**Work function and density of states near the Fermi level for a set of films with (11-20) faces**

Below are calculated work function and density of states near the Fermi level for 9 films with (11-20) faces. The calculations used r2SCAN+SOC and ran in the unnamed code. These calculations start from structures that were already relaxed with r2SCAN.

```
crystal          crystal structure    film  work function (eV)  DOS within 0.2 eV of the Fermi level (states/eV per atom)
Ta2AlC(11-20)             P6_3/mmc   7.7 Å               3.812                                                      0.563
Ta2N(11-20)                  P-31m   5.3 Å               3.932                                                      0.847
ThPb(11-20)                   R-3m   5.2 Å               3.284                                                      0.922
TiSe(11-20)              NiAs type  10.1 Å               3.843                                                      0.692
V2Ru3Ge2(11-20)                R3m   8.3 Å               4.528                                                      0.553
MoB2(11-20)                 P6/mmm   6.0 Å               5.332                                                      0.515
NbGe2(11-20)                P6_222   3.3 Å               4.413                                                      0.346
ThCu2(11-20)                P6/mmm  10.8 Å               3.712                                                      0.815
ScTe(11-20)              NiAs type  18.2 Å               3.377                                                      0.718
```

Sort the crystals by work function, and the density of states near the Fermi level mostly falls as you go. Not every crystal fits. Ta2N(11-20) has a larger work function than Ta2AlC(11-20), 3.932 eV against 3.812 eV. Yet its density of states near the Fermi level is higher, 0.847 states/eV per atom against 0.563 states/eV per atom. The work function ranges from 3.284 eV for ThPb(11-20) up to 5.332 eV for MoB2(11-20).